Calculations with PET-OMAD-S in UPET 0.3.1 have now been completed for 9 films with (110) faces, and the table presents the resulting surface energy and mean nearest-neighbour distance.

| crystal | crystal structure | film | surface energy (J/m²) | mean nearest-neighbour distance (Å) |
|---|---|---|---|---|
| HfTiNbC3(110) | I4mm | 6.7 Å | 1.80 | 2.16 |
| FeSi2(110) | fluorite | 7.6 Å | 1.77 | 2.29 |
| AlP(110) | zinc blende | 7.7 Å | 1.01 | 2.33 |
| Mo(110) | bcc | 6.7 Å | 3.07 | 2.65 |
| Zn2AgAu(110) | Heusler | 8.8 Å | 0.96 | 2.66 |
| ScAuSn(110) | half-Heusler | 9.1 Å | 1.36 | 2.72 |
| InAu(110) | P4/mmm | 10.4 Å | 0.46 | 2.89 |
| TiIn(110) | P4/mmm | 8.4 Å | 1.33 | 2.89 |
| Na3Bi(110) | Fm-3m | 10.8 Å | 0.33 | 3.18 |

On the whole, mean nearest-neighbour distance and surface energy move in opposite directions across the table, although individual crystals depart from this. One departure from the trend concerns Mo(110) and FeSi2(110). With a mean nearest-neighbour distance of 2.65 Å, Mo(110) lies above FeSi2(110) at 2.29 Å, but its surface energy, 3.07 J/m², is higher than that of FeSi2(110), 1.77 J/m². Although the mean nearest-neighbour distance of Mo(110) (2.65 Å) is close to that of Zn2AgAu(110) (2.66 Å), their surface energies differ markedly, at 3.07 J/m² and 0.96 J/m². At the upper end of the range, Mo(110) reaches a surface energy of 3.07 J/m². At the lower end stands Na3Bi(110), with 0.33 J/m².